Here are 13 crystals that contain oxygen with their mean nearest-neighbour distance, shear modulus, longitudinal speed of sound and Poisson's ratio. Every value was computed with LDA, and the runs were done in the unnamed plane-wave code.

```
crystal	mean nearest-neighbour distance (Å)	shear modulus (GPa)	longitudinal speed of sound (km/s)	Poisson's ratio
ReMoO6 (P4/mnc)	1.86	122	6.764	0.0993
ZrSi3O8 (Cmmm)	1.80	160	10.162	0.2591
TcO3 (ReO3 type)	1.85	128	9.372	0.2786
WMoO4 (Cmmm)	1.95	155	7.663	0.2909
OsO3 (ReO3 type)	1.85	131	7.550	0.2915
AlGa2InO6 (R3)	1.91	100	7.405	0.3008
ZrHf3O8 (Cmmm)	2.07	104	6.603	0.3057
YSc2AlO6 (R3)	1.98	83	8.230	0.3135
CaMoO4 (I4_1/a)	1.87	38	5.660	0.3227
LaNbGe2O8 (I-4m2)	1.83	65	6.971	0.3442
V2Mn2O7 (C2/m)	1.79	47	6.951	0.3492
YScV2O8 (I-4)	1.80	58	7.321	0.3517
ZnO (wurtzite)	1.94	42	6.044	0.3789
```

We see no clear connection between the mean nearest-neighbour distance and the longitudinal speed of sound across these crystals. Among these crystals, ZrHf3O8 has the largest mean nearest-neighbour distance, at 2.07 Å, while V2Mn2O7 has the smallest mean nearest-neighbour distance, at 1.79 Å. ReMoO6 and TcO3 have nearly the same mean nearest-neighbour distance (1.86 Å and 1.85 Å), but their values of longitudinal speed of sound differ clearly: 6.764 km/s against 9.372 km/s.